This page collects calculated band gap and formation energy for 8 crystals that contain caesium. The calculations used PBE in GPAW 26.7.0.

```
crystal         structure  band gap (eV)  formation energy (eV/atom)
CsSn4As3           P4/mmm           0.00                     −0.0680
CsO2               I4/mmm           0.00                     −0.7936
CsTi2P2            I4/mmm           0.00                     −0.8229
CsRbCdSnI6           P2/m           0.85                     −1.0645
CsRbSn2Cl6         P4/mmm           0.99                     −1.4645
CsLuMn2O6           P-6m2           0.00                     −1.6494
Cs3KLi2La2Cl12      P-4m2           4.60                     −2.1783
CsAlBrF2             Imm2           2.89                     −2.3710
```

The highest formation energy in the table belongs to CsSn4As3, at −0.0680 eV/atom. The lowest belongs to CsAlBrF2, at −2.3710 eV/atom. On the whole, the formation energy is lower in crystals whose band gap is larger. Compare CsRbCdSnI6 (band gap 0.85 eV, formation energy −1.0645 eV/atom) with CsLuMn2O6 (band gap 0.00 eV, formation energy −1.6494 eV/atom). Here the crystal with the larger band gap has the higher formation energy.